Below are calculated band gaps for 8 crystals of space group P-4m2. Method: r2SCAN, program: VASP 6.6.1. These runs start from structures that PBE had already relaxed. Mean atomic mass is listed for reference. It follows from the formula.

```
crystal      band gap (eV)  mean atomic mass (u)
Si7Ge                0.742                 33.65
Si2GeC               0.000                 35.20
Si7Sn                0.464                 39.41
Cu2SeO               0.000                 55.52
Ca3Hf3Al2C2          0.000                 73.37
Mn3IrP               0.000                 77.60
Hf2Ni2SiGe           0.726                 95.85
ZnCdTe2              1.230                108.25
```

I don't see any clear relation between band gap and mean atomic mass in this table.